# Computed defect formation energy, maximum shift of a host atom and outward shift of the neighbours of point defects in crystals that contain sulfur

GPAW 26.7.0 was used to compute the defect formation energy, maximum shift of a host atom and outward shift of the neighbours of 17 point defects in crystals that contain sulfur with PBE. The table collects the results.

| crystal | crystal structure | defect | defect formation energy (eV) | max. shift of a host atom (Å) | mean outward shift of neighbours (Å) |
|---|---|---|---|---|---|
| AlGaCu2S4 | I-4 | Cu vacancy (site 2 of 2), +2.25% biaxial strain in the (001) plane, cell of 31 atoms | 0.76 | 0.07 | -0.037 |
| Cd2HgSeS2 | P3m1 | Hg-on-Cd antisite (next to 1 S and 3 Se), cell of 24 atoms | 0.85 | 0.03 | 0.029 |
| NbS2 | – | S-on-Nb antisite, sheet, cell of 36 atoms | 1.14 | 0.30 | 0.125 |
| Sn4SeS7 | R3m | S vacancy (site 3 of 3), cell of 23 atoms | 1.38 | 0.61 | 0.067 |
| GaS | – | S vacancy, sheet, cell of 35 atoms | 1.43 | 0.27 | -0.224 |
| BaTaS3 | P6_3/mmc | Ta vacancy, cell of 29 atoms | 1.87 | 0.39 | 0.065 |
| Cu2ZnSnS4 | I-4 | Zn vacancy, cell of 31 atoms | 2.12 | 0.10 | -0.047 |
| KLi2PS4 | I-42m | Li-on-P antisite, cell of 32 atoms | 2.46 | 0.93 | -0.078 |
| Cd3SeS2 | P3m1 | S vacancy (site 4 of 4), cell of 35 atoms | 2.75 | 0.77 | -0.147 |
| Cd2HgS3 | P3m1 | S vacancy (next to 4 Cd), −1% biaxial strain in the (0001) plane, cell of 23 atoms | 2.76 | 0.69 | -0.283 |
| Cd4TeSe2S | Pm | Cd vacancy (site 3 of 4), cell of 31 atoms | 2.94 | 0.41 | -0.146 |
| Zn2SeS | P3m1 | Zn vacancy (site 6 of 6), cell of 35 atoms | 3.12 | 0.16 | -0.159 |
| ZnCo2S4 | spinel | S-on-Co antisite, cell of 28 atoms | 3.24 | 0.13 | 0.128 |
| CdZnS2 | Pm | Cd vacancy (site 3 of 3), cell of 23 atoms | 3.70 | 0.19 | -0.092 |
| ZnS | wurtzite | Zn vacancy, −1% biaxial strain in the (0001) plane, cell of 35 atoms | 4.03 | 0.08 | -0.057 |
| Zn4SO3 | P-43m | Zn vacancy, cell of 31 atoms | 4.29 | 0.42 | 0.124 |
| W2MoS6 | – | W vacancy (site 1 of 2), sheet, cell of 26 atoms | 6.76 | 0.08 | 0.018 |

The W vacancy in W2MoS6 has the highest defect formation energy in the table, at 6.76 eV. The Cu vacancy in AlGaCu2S4 has the lowest, at 0.76 eV. In this set, the outward shift of the neighbours does not track the defect formation energy. The two seem unrelated.

All defects here carry no charge. Their energies assume that atoms are exchanged with the pure elements.